We start from a table of 10 crystals that contain cobalt. The columns give the maximum atomic spin moments, which were obtained from AM05 calculations run in VASP 6.6.1. All crystal structures were first relaxed with PBEsol, and the calculations were then done on those structures. One column is different: the mean atomic mass is simply taken from the formula of each crystal.

| crystal | structure | max. spin moment of an atom (μB) | mean atomic mass (u) |
|---|---|---|---|
| Mn4Co4CO | P4/mmm | 2.4 | 48.35 |
| Fe2CoNi2 | R3m | 2.4 | 57.60 |
| Co3O4 | Fd-3m | 2.3 | 34.40 |
| Co3Cu | I4/mmm | 1.7 | 60.09 |
| CoIrRu | P3m1 | 1.3 | 117.41 |
| CoPdB | Ima2 | 0.6 | 58.72 |
| Co4SiGe | Pmn2_1 | 0.4 | 56.07 |
| Ti4Co5Ni | P4/mmm | 0.3 | 54.48 |
| BaCo2As2 | I4/mmm | 0.1 | 81.01 |
| Co3Ge2S2 | R-3m | 0.0 | 55.17 |

Fe2CoNi2 and CoPdB have almost equal mean atomic mass, 57.60 u and 58.72 u. Their maximum atomic spin moment, however, is quite different, 2.4 μB for Fe2CoNi2 and 0.6 μB for CoPdB. Comparing mean atomic mass with maximum atomic spin moment, we find no clear relation between the two in this table.